### Crystals of space group Fmm2 that contain carbon: lattice parameter c and density

The table lists the lattice parameter c and density of 11 crystals of space group Fmm2 that contain carbon, calculated with PBE in VASP 6.6.1.

\begin{tabular}{lrr}
\hline
crystal & c (Å) & density (g/cm³) \\
\hline
Si2SnC & 9.13 & 4.079 \\
Ta2W2CN3 & 10.16 & 15.209 \\
Ta2V2C3N & 10.09 & 10.289 \\
Ti2W2C3N & 10.27 & 10.114 \\
Nb2W2C3N & 10.31 & 11.478 \\
Si3C & 8.31 & 2.554 \\
Si2Ge3Sn2C & 11.14 & 4.987 \\
Ta2W2C3N & 10.28 & 14.810 \\
Ta2V2CN3 & 9.94 & 10.716 \\
Si3CO8 & 11.98 & 1.971 \\
Si2GeSn2C3 & 10.05 & 5.327 \\
\hline
\end{tabular}

Knowing the lattice parameter c of a crystal in this table says little about its density. For Ta2W2CN3 and Si2GeSn2C3, the lattice parameter c is close (10.16 Å, 10.05 Å), while the density is not (15.209 g/cm³, 5.327 g/cm³).

Measured volumes are usually slightly smaller than those from PBE, so the densities here are likely slightly low. Some of these crystals exist only on paper, and calculations of this kind cannot show whether all of them can be made.